The table below lists the density of states near the Fermi level and maximum atomic spin moment of 11 films that contain platinum, calculated with PBE in CP2K. The crystal structures had been relaxed with PBEsol before these calculations.

| crystal | crystal structure | film | DOS within 0.2 eV of the Fermi level (states/eV per atom) | max. spin moment of an atom (μB) |
|---|---|---|---|---|
| Ni2Pt(001) | – | 10 Å, Pt at the surface | 2.4 | 0.00 |
| Ni3Pt(111) | Cu3Au type | 4.2 Å | 1.6 | 0.78 |
| FeNi3Pt(100) | – | 7 Å, Pt at the surface | 1.1 | 2.68 |
| Fe6AuPt(111) | – | 8 Å, Au at the surface | 1.1 | 2.89 |
| Fe3Pt(111) | Cu3Au type | 6.4 Å | 1.2 | 2.98 |
| Fe2Pt3Si(110) | – | 11 Å, Si at the surface | 0.5 | 3.07 |
| Fe2PdPt(110) | Pmmm | 6.5 Å | 0.8 | 3.20 |
| FePt(110) | – | 11 Å, Fe at the surface | 0.9 | 3.30 |
| CrPtSb2(10-10) | P-3m1 | 7.1 Å | 0.5 | 3.71 |
| MnAl2Pt3(110) | – | 13 Å, Mn at the surface | 0.5 | 4.32 |
| MnPtSb(110) | half-Heusler | 10.9 Å | 0.4 | 4.40 |

- Crystals with a higher density of states near the Fermi level mostly have a smaller maximum atomic spin moment.
- FePt(110) goes against this trend. Its density of states near the Fermi level is higher than that of Fe2Pt3Si(110), 0.9 states/eV per atom against 0.5 states/eV per atom. Yet its maximum atomic spin moment is larger, 3.30 μB against 3.07 μB.
- For the 3 crystals in the table that contain nickel, the mean maximum atomic spin moment comes to 1.15 μB. The remaining crystals have a mean of 3.48 μB.